## Crystals that contain aluminium compared by formation energy and mean nearest-neighbour distance

Each row of the table is one of 19 crystals that contain aluminium, and the columns give the formation energy and mean nearest-neighbour distance. These values were obtained by calculation with LDA in VASP.

```
crystal       structure  formation energy (eV/atom)  mean nearest-neighbour distance (Å)
Al4Ge              R-3m                        0.30                                 2.47
GaAlSb2              Cm                       -0.12                                 2.63
AlCu               Pmma                       -0.20                                 2.54
Al3Ga5Sb4As4         Cm                       -0.21                                 2.50
Ti4TaNb2Al9        Pmmm                       -0.36                                 2.77
Ti2TaAl3         P4/mmm                       -0.36                                 2.77
Cs4VAlP4           I222                       -0.56                                 2.71
Al5AsP4             R3m                       -0.57                                 2.36
Al2In3BN6            Cm                       -0.61                                 1.84
Al3RhN            Pm-3m                       -0.63                                 2.11
ZrTaAlC          P6_3mc                       -0.66                                 2.36
Al4Ni3Pt             R3                       -0.78                                 2.40
InAlN2             P3m1                       -0.86                                 1.94
Al5GaN6              R3                       -1.59                                 1.88
YSc2Al2N5          I4mm                       -1.75                                 2.07
AlInCu2O4          P2/m                       -1.85                                 1.86
VAlPb2O6           Amm2                       -2.37                                 1.95
TaAlO4            I-4m2                       -3.27                                 1.92
LuAlO3              R32                       -3.55                                 1.98
```

Compare InAlN2 and TaAlO4. Their mean nearest-neighbour distance is almost identical (1.94 Å and 1.92 Å), while their formation energy differs clearly (-0.86 eV/atom and -3.27 eV/atom). As a rough rule, crystals with a larger mean nearest-neighbour distance also tend to have a higher formation energy. The trend breaks for YSc2Al2N5 and Al2In3BN6: YSc2Al2N5 has a larger mean nearest-neighbour distance (2.07 Å, against 1.84 Å for Al2In3BN6), but the formation energy of YSc2Al2N5 is lower, at -1.75 eV/atom against -0.61 eV/atom.